**Table of defect formation energy and maximum shift of a host atom for point defects in crystals that contain cobalt**

Included here are 9 point defects in crystals that contain cobalt, each with its defect formation energy and maximum shift of a host atom. The calculations were carried out in SevenNet at the SevenNet-0 level.

| crystal | crystal structure | defect | defect formation energy (eV) | max. shift of a host atom (Å) |
|---|---|---|---|---|
| ZrCo2 | cubic Laves | Co-on-Zr antisite, cell of 24 atoms | 0.0 | 0.244 |
| CoNiSi4 | R-3m | Co interstitial, cell of 25 atoms | 0.2 | 0.107 |
| Fe2Co21B6 | Fm-3m | B interstitial, cell of 30 atoms | 0.4 | 0.049 |
| Mn2CoCuSb2 | R3m | Co vacancy, cell of 23 atoms | 0.6 | 0.208 |
| VCoSi | I-4m2 | V-on-Co antisite, −1% biaxial strain in the (001) plane, cell of 24 atoms | 1.9 | 0.091 |
| Co3NiSi8 | Pmmm | Co vacancy (site 2 of 2), cell of 23 atoms | 1.9 | 0.115 |
| Zr6Al16Co7 | Fm-3m | Zr-on-Co antisite (site 1 of 2), cell of 29 atoms | 2.0 | 0.205 |
| Cs2ScCoBr6 | P-3m1 | Cs vacancy, cell of 29 atoms | 2.1 | 0.074 |
| ZrCoSb | half-Heusler | Sb-on-Co antisite, cell of 24 atoms | 2.9 | 0.284 |

The values of maximum shift of a host atom span from 0.049 Å (the B interstitial in Fe2Co21B6) up to 0.284 Å (the Sb-on-Co antisite in ZrCoSb). There is no discernible trend connecting maximum shift of a host atom with defect formation energy in this set. The 3 crystals that contain zirconium have a mean maximum shift of a host atom of 0.244 Å. For the remaining entries the mean is 0.107 Å.

All defects are neutral, and their energies refer to atoms exchanged with the pure elements.